# Computed density and volume per atom for crystals of two elements

Using VASP 6.6.1, I obtained the density and volume per atom of 15 crystals of two elements at the SCAN level. These calculated values are listed in the table. The mean atomic mass column requires no calculation, as it is determined by the formula of each crystal.

```
crystal    structure  density (g/cm³)  volume per atom (Å³)  mean atomic mass (u)
SiC        rock salt              4.1                   8.1                    20
RhW          WC type             16.6                  14.4                   143
AgMo            Cmmm             10.6                  16.0                   102
HfW2     cubic Laves             17.0                  17.8                   182
MgAl2    cubic Laves              2.3                  18.5                    26
ZnS      zinc blende              4.2                  19.4                    49
Si5Ge           C2/m              2.9                  20.4                    36
ZnSe          P6_422              5.9                  20.4                    72
SiGe5           P2_1              5.3                  20.4                    65
AlIn          P4/mmm              5.6                  20.9                    71
Si2Sn       I4_1/amd              4.0                  24.4                    58
Si5Sn7            Pm              4.8                  27.9                    81
CaBr2       fluorite              3.7                  30.0                    67
CaTe       rock salt              4.3                  32.5                    84
CdTe     zinc blende              5.7                  34.7                   120
```

- In this table I find no clear relation between the density and the volume per atom.
- For each crystal, the density is the mean atomic mass (in u) over the volume per atom (in Å³), multiplied by 1.6605 to express it in g/cm³.
- With densities of 5.6 g/cm³ and 5.7 g/cm³, AlIn and CdTe are almost alike in this respect. Their volumes per atom, however, are distinctly different: 20.9 Å³ and 34.7 Å³.